Each row holds one of 13 crystals that contain tungsten. The columns give the Poisson's ratio, volume per atom, transverse speed of sound and shear modulus, calculated with PET-MAD-S 1.6 in UPET.

```
crystal      structure  Poisson's ratio  volume per atom (Å³)  transverse speed of sound (km/s)  shear modulus (GPa)
Ti2W3CN4          P3m1             0.23                10.035                             3.918                  182
Ru3WO8            P2/m             0.33                10.722                             3.306                   87
VWN                 Cm             0.35                11.218                             2.839                   99
Zr3WMo2N6         P3m1             0.27                11.226                             3.998                  144
RuWC               R3m             0.33                11.588                             2.969                  125
WMoC          P2_12_12             0.33                12.438                             2.940                  112
TaRuWC           P-6m2             0.31                13.226                             2.827                  120
W2Mo2Si5Ge3         Pm             0.17                13.942                             4.181                  159
WMoSi2Ge2         P4mm             0.17                14.149                             4.072                  156
Hf3W2C5          I-4m2             0.34                14.498                             2.469                   67
TaWMo2            P2/m             0.29                16.280                             2.575                   94
WAs2              Pa-3             0.46                19.867                             1.129                   12
WS3             P6/mmm             0.30                27.090                             3.041                   40
```

- The 5 crystals that contain molybdenum have a mean Poisson's ratio of 0.25. The other crystals have a mean of 0.33.
- Crystals with a higher Poisson's ratio mostly have a lower transverse speed of sound. This is a tendency, and exceptions occur.
- Ru3WO8 and TaWMo2 form an exception. The Poisson's ratio of Ru3WO8 is 0.33, against 0.29 for TaWMo2. The transverse speed of sound of Ru3WO8 is 3.306 km/s, which is higher than the 2.575 km/s of TaWMo2.